Crystals that contain oxygen: minimum direct gap and effective electron mass

For 13 crystals that contain oxygen, the minimum direct gap and effective electron mass given below were calculated with LAK using VASP 6.6.1. All structures are those obtained by prior relaxation with r2SCAN. Mean atomic mass is fixed by the formula and needs no calculation.

| crystal | minimum direct gap (eV) | electron mass (mₑ) | mean atomic mass (u) |
|---|---|---|---|
| Zn4AlInO7 (P6_3/mmc) | 1.99 | 0.282 | 39.64 |
| Na2HgSiO4 (C222_1) | 2.14 | 0.468 | 42.33 |
| GeSnO4 (P312) | 3.24 | 0.444 | 42.56 |
| HfSiGe2O8 (Cmmm) | 3.43 | 0.371 | 39.99 |
| SrGe2O5 (P-1) | 3.45 | 0.347 | 39.11 |
| Ba3HfSn2O9 (Cmmm) | 3.45 | 0.321 | 64.79 |
| AlSbO4 (P3_121) | 3.57 | 0.461 | 35.46 |
| Sr2Br2O (Cmmm) | 3.98 | 0.501 | 70.21 |
| Si3SnO8 (P-4m2) | 4.23 | 0.693 | 27.58 |
| HfGeO4 (P312) | 4.76 | 0.634 | 52.52 |
| SiGeO4 (P312) | 5.03 | 0.533 | 27.45 |
| ZrAl2O5 (Cmcm) | 5.55 | 1.427 | 28.15 |
| ZrHfO4 (C2/m) | 5.57 | 2.885 | 55.62 |

Crystals with a larger minimum direct gap generally have a larger effective electron mass. SrGe2O5 departs from this: its minimum direct gap is larger than that of Na2HgSiO4 (3.45 eV against 2.14 eV), yet its effective electron mass is smaller (0.347 mₑ against 0.468 mₑ). The minimum direct gap of ZrAl2O5 (5.55 eV) is close to that of ZrHfO4 (5.57 eV), while the effective electron mass is 1.427 mₑ and 2.885 mₑ respectively.